Calculated lattice parameter c and bulk modulus of crystals of space group Ama2 that contain sulfur

Every value in the table below is a calculated one: UPET 0.3.1 was used with PET-MAD-S 1.6 to obtain the lattice parameter c and bulk modulus of 6 crystals of space group Ama2 that contain sulfur.

```
crystal      c (Å)  bulk modulus (GPa)
Mg2AlAgS4  11.3872                  63
ZnCu2PbS4  10.5290                  52
Ga2CdS4    10.5605                  43
GaInCdS4   10.3693                  37
Ba2SnS4     7.6329                  31
SnPb2S4     7.4563                  30
```

The bulk modulus ranges from 30 GPa for SnPb2S4 up to 63 GPa for Mg2AlAgS4. Crystals with a larger lattice parameter c tend to have a higher bulk modulus as well, although the trend is not strict. Not every pair follows this pattern. Compare Ga2CdS4 and ZnCu2PbS4: Ga2CdS4 has the larger lattice parameter c, 10.5605 Å to 10.5290 Å, and still its bulk modulus, 43 GPa, is lower than the 52 GPa of ZnCu2PbS4.